### Data on surface energy and mean nearest-neighbour distance for films that contain oxygen

For each of 14 films that contain oxygen, the table gives surface energy and mean nearest-neighbour distance. The values come from calculations with r2SCAN+D3(BJ), carried out in the unnamed plane-wave code.

```
crystal        crystal structure    film  surface energy (J/m²)  mean nearest-neighbour distance (Å)
V2O5(100)                   Pmmn   5.3 Å                  0.494                                 1.66
ZrTiO4(100)                 Pmma   3.9 Å                  0.932                                 1.90
TiRuO4(100)                 Cmmm   6.5 Å                  1.149                                 1.87
Na2Be2O3(001)             P2_1/c   9.8 Å                  1.190                                 1.77
ScTaO4(010)                 P2/c   5.7 Å                  1.202                                 1.91
AlCuO2(10-10)           P6_3/mmc   9.9 Å                  1.423                                 1.85
LaSbO4(100)                 Pbcn   8.1 Å                  1.455                                 2.01
NbAlO4(010)                 Pbcn  16.9 Å                  1.494                                 1.84
Sc6In2O(111)               Fm-3m  15.4 Å                  1.542                                 2.42
GeO2(10-11)               P3_121  10.3 Å                  1.568                                 1.71
Ga2O3(100)                  Pbcn  11.0 Å                  1.609                                 1.90
LiSbO3(11-20)                R-3  10.4 Å                  1.678                                 1.95
IrO2(110)               I4_1/amd   5.5 Å                  1.895                                 1.86
BeO(101)                P4_2/mnm   7.0 Å                  2.111                                 1.54
```

Of all entries, BeO(101) has the highest surface energy, 2.111 J/m², and V2O5(100) the lowest surface energy, 0.494 J/m². Between mean nearest-neighbour distance and surface energy there is no evident correlation here. TiRuO4(100) and IrO2(110) have nearly the same mean nearest-neighbour distance (1.87 Å and 1.86 Å), but their surface energy differs clearly: 1.149 J/m² and 1.895 J/m².